**The change in volume per atom and maximum gap near the Fermi level of point defects in crystals that contain bromine**

The table lists the change in volume per atom and maximum gap near the Fermi level of 14 point defects in crystals that contain bromine, all calculated with PBE in Quantum ESPRESSO.

<table>
<tr><th>crystal</th><th>crystal structure</th><th>defect</th><th>change in volume (%)</th><th>max. gap near the Fermi level (eV)</th></tr>
<tr><td>Hg3SeSBr2</td><td>C2</td><td>16.7% Al</td><td>18.45</td><td>0.93</td></tr>
<tr><td>Y2CBrN3</td><td>Cmmm</td><td>16.7% O</td><td>4.41</td><td>1.73</td></tr>
<tr><td>Na4Br3Cl</td><td>Pm-3m</td><td>16.7% Te</td><td>3.80</td><td>2.70</td></tr>
<tr><td>Rb2K2Br2O</td><td>Imm2</td><td>10% Ba</td><td>2.40</td><td>0.74</td></tr>
<tr><td>NaBr</td><td>rock salt</td><td>Te-doped, cell of 32 atoms</td><td>2.02</td><td>2.87</td></tr>
<tr><td>RbKIBr</td><td>P4/mmm</td><td>12.5% Ba</td><td>1.88</td><td>3.84</td></tr>
<tr><td>CdBiS2Br</td><td>C2/m</td><td>Cl-doped, cell of 30 atoms</td><td>1.72</td><td>1.57</td></tr>
<tr><td>Mg2PBr</td><td>Cm</td><td>25% Se, −3% biaxial strain in the (11-20) plane</td><td>1.71</td><td>0.45</td></tr>
<tr><td>Na4BrCl3</td><td>Immm</td><td>12.5% Mg, −0.75% biaxial strain in the (100) plane</td><td>1.32</td><td>4.12</td></tr>
<tr><td>Tl3Br2Cl</td><td>P-6m2</td><td>Zn-doped, −2.4% biaxial strain in the (0001) plane, cell of 24 atoms</td><td>1.28</td><td>2.29</td></tr>
<tr><td>Rb2SnBr6</td><td>Fm-3m</td><td>16.7% Te</td><td>0.44</td><td>1.63</td></tr>
<tr><td>LaSeBr</td><td>Pnma</td><td>25% S</td><td>0.06</td><td>1.18</td></tr>
<tr><td>Sr2BrN</td><td>R-3m</td><td>O-doped, cell of 28 atoms</td><td>-1.06</td><td>1.74</td></tr>
<tr><td>RbPb2PBr2</td><td>P-6m2</td><td>25% Se</td><td>-1.30</td><td>0.31</td></tr>
</table>

The largest change in volume per atom belongs to Hg3SeSBr2 with 16.7% Al (18.45 %), the smallest change in volume per atom to RbPb2PBr2 with 25% Se (-1.30 %). In this table, the maximum gap near the Fermi level and the change in volume per atom show no clear relation.